## Computed band gap and electron affinity for films that contain tellurium

This table collects the band gap and electron affinity of 8 films that contain tellurium. Each value was calculated in the unnamed plane-wave code with HSE06.

\begin{tabular}{lrrrr}
\hline
crystal & crystal structure & film & band gap (eV) & electron affinity (eV) \\
\hline
Al2CuAgTe4(100) & I-42m & 9.1 Å & 1.4 & 4.148 \\
Ga2In2Te5S(010) & Cm & 8.3 Å & 2.1 & 3.792 \\
Pb5Te3Se2(11-20) & R-3m & 6.7 Å & 0.5 & 4.145 \\
Ag2SnTe2Se(010) & Cmc2\_1 & 13.4 Å & 1.0 & 4.383 \\
ZnTe(11-20) & P6\_422 & 5.0 Å & 1.9 & 3.466 \\
MgZnTe2(110) & I-42d & 6.7 Å & 2.8 & 3.251 \\
Sr5TeSe4(100) & I4/m & 19.9 Å & 2.8 & 2.121 \\
Mg2Zn3TeSe4(11-20) & R3m & 8.2 Å & 3.0 & 3.370 \\
\hline
\end{tabular}

The band gap ranges from 0.5 eV for Pb5Te3Se2(11-20) to 3.0 eV for Mg2Zn3TeSe4(11-20). For most pairs of crystals, the one with the larger band gap has the smaller electron affinity. One counterexample is Mg2Zn3TeSe4(11-20), whose band gap of 3.0 eV is larger than that of Sr5TeSe4(100) (2.8 eV). Its electron affinity of 3.370 eV is nevertheless larger than the 2.121 eV found for Sr5TeSe4(100). Splitting the table by whether the crystals contain zinc gives a mean band gap of 2.6 eV for those 3 and 1.6 eV for the rest.